This section reports the longitudinal speed of sound, mean nearest-neighbour distance, bulk modulus and density of 15 crystals of four elements. The values were computed at the PET-OMat-S level using UPET.

```
crystal	structure	longitudinal speed of sound (km/s)	mean nearest-neighbour distance (Å)	bulk modulus (GPa)	density (g/cm³)
AlGa2SbP2	P3m1	5.18	2.4279	62	4.1
AlGaInAs3	Cc	4.62	2.5107	58	4.7
MgBe4CdTe6	P3	3.95	2.5157	46	4.9
Na3InCo2O6	C2/m	6.17	2.0808	106	5.1
Cd4TeSe2S	Pmm2	3.48	2.6559	43	5.2
NaBiPI	R3m	3.06	2.9565	29	5.4
YVPb2O6	Amm2	3.51	2.0055	56	6.7
Ti2Ag2SiGe	Pmn2_1	5.24	2.5520	119	6.9
ZrCu2PbTe4	Pm	3.31	2.6876	49	6.9
Al4NiRhRu2	R-3m	6.67	2.5469	187	7.5
Ta2NbMoP4	P3m1	6.34	2.5167	195	9.0
MnFe2Ni5Pd4	Pmm2	4.97	2.5899	137	9.6
ZrTaNbN3	P3m1	6.31	2.2169	282	10.0
MnFeNi4Pt2	I4/mmm	4.95	2.6042	172	12.2
ZrHf2TaN4	Cmmm	5.88	2.2400	271	12.4
```

The bulk modulus ranges from 29 GPa for NaBiPI to 282 GPa for ZrTaNbN3. The table shows a tendency for the longitudinal speed of sound to grow as the bulk modulus grows. The tendency does not hold for MnFeNi4Pt2 and Na3InCo2O6: MnFeNi4Pt2 has the higher bulk modulus, 172 GPa against 106 GPa, but a lower longitudinal speed of sound, 4.95 km/s against 6.17 km/s. The 3 crystals that contain tantalum have a mean bulk modulus of 249 GPa. For the others, the mean is 89 GPa.